**Density and band gap of crystals that contain scandium**

The entries in the table are the density and band gap of 20 crystals that contain scandium, computed with LDA in CP2K 2026.2. We should keep in mind that volumes from LDA tend to be slightly smaller than measured, which makes the densities slightly too high.

| crystal | structure | density (g/cm³) | band gap (eV) |
|---|---|---|---|
| ScAlInN3 | P2_1 | 4.9 | 2.61 |
| Sc3AlN4 | Imm2 | 3.8 | 0.71 |
| YScIn2N4 | P2/m | 7.0 | 1.81 |
| ScNi6C2S2 | Pm | 6.0 | 0.00 |
| ScAl2InN4 | P-42m | 4.6 | 2.51 |
| Sc2SbAsTe2Se4 | Pm | 5.8 | 0.34 |
| ScAlBN3 | P3m1 | 3.5 | 2.59 |
| ScAl3 | Cu3Au type | 3.2 | 0.00 |
| ScAlInN3 | Cc | 4.9 | 2.53 |
| Sc2AsP | P4/mmm | 4.4 | 0.00 |
| ScAsO4 | I4_1/amd | 4.6 | 3.86 |
| ScB5As6 | Amm2 | 5.0 | 0.00 |
| YSc3AlN5 | R3m | 4.9 | 0.00 |
| Cs2ScTlCl6 | Fm-3m | 3.9 | 3.06 |
| Sc2GeTe2S2 | R3m | 4.6 | 0.00 |
| ScB2P3 | Cmcm | 3.3 | 0.00 |
| ScAl2GaP4 | Pm | 2.9 | 1.50 |
| ScZn | CsCl type | 5.3 | 0.00 |
| ScGeBiTe4 | I-4m2 | 6.6 | 0.00 |
| YScN2 | C2/m | 5.4 | 0.00 |

No clear trend links the density to the band gap among the entries listed. Taking the 3 crystals that contain phosphorus as one group and the rest as another, the mean density comes to 3.5 g/cm³ and 4.9 g/cm³. The density ranges from 2.9 g/cm³ for ScAl2GaP4 to 7.0 g/cm³ for YScIn2N4.